Calculations with PBEsol in the unnamed code supply the elastic constant C11, shear modulus and minimum direct gap of the 10 crystals of three elements shown below.

```
crystal,C11 (GPa),shear modulus (GPa),minimum direct gap (eV)
ScInN2 (P4/mmm),382.27,120.90,0.911
Zn3CdSe4 (P-43m),81.40,24.20,0.980
Li5BrCl4 (I4/mmm),63.87,22.20,5.887
YInO3 (R32),261.08,59.53,2.796
Cs5RbF6 (P-3m1),39.80,11.16,5.735
Ga3AlN4 (P3m1),352.74,109.59,2.283
LiBiO3 (R-3),166.25,19.19,1.468
MgSiO3 (R-3),434.34,124.07,6.140
GePb4Te5 (R-3m),84.26,29.90,0.503
CsSnI3 (cubic perovskite),44.99,8.32,0.150
```

The highest shear modulus in the table belongs to MgSiO3 (124.07 GPa). The lowest is that of CsSnI3 (8.32 GPa). Taken as a whole, the table shows a higher elastic constant C11 for crystals whose shear modulus is higher. Compare Zn3CdSe4 and LiBiO3: the shear modulus is higher for Zn3CdSe4 (24.20 GPa against 19.19 GPa), whereas the elastic constant C11 of Zn3CdSe4 is lower (81.40 GPa against 166.25 GPa). This does not follow the tendency.